Calculated band gap and effective hole mass of crystals that contain iodine

For a first look at crystals that contain iodine, the table shows the band gap and effective hole mass of 6 of them, as calculated with WC in GPAW 26.7.0. Before these calculations, the crystal structures had been relaxed with a different method, r2SCAN. The mean atomic mass only depends on which atoms are in the formula, so it is not part of the calculated results.

| crystal | structure | band gap (eV) | hole mass (mₑ) | mean atomic mass (u) |
|---|---|---|---|---|
| Cs2TiI3Br3 | R3m | 0.91 | 0.75 | 103.8 |
| Bi4Se4ICl3 | Pm | 1.38 | 1.74 | 115.4 |
| Cs2HfI3Br3 | R3m | 2.36 | 0.78 | 118.3 |
| Bi2Se2ICl | Pmn2_1 | 1.39 | 1.56 | 123.0 |
| Bi4Se4I3Cl | Pm | 1.41 | 1.05 | 130.7 |
| BiSeI | Pnma | 1.44 | 1.09 | 138.3 |

There is a tendency here: a higher mean atomic mass usually goes along with a larger band gap. Bi4Se4I3Cl and Cs2HfI3Br3 go against this. With 130.7 u, Bi4Se4I3Cl has the higher mean atomic mass (for Cs2HfI3Br3 it is 118.3 u), but the band gap of Bi4Se4I3Cl, 1.41 eV, is smaller than that of Cs2HfI3Br3, 2.36 eV. The largest band gap belongs to Cs2HfI3Br3 (2.36 eV), and the smallest to Cs2TiI3Br3 (0.91 eV).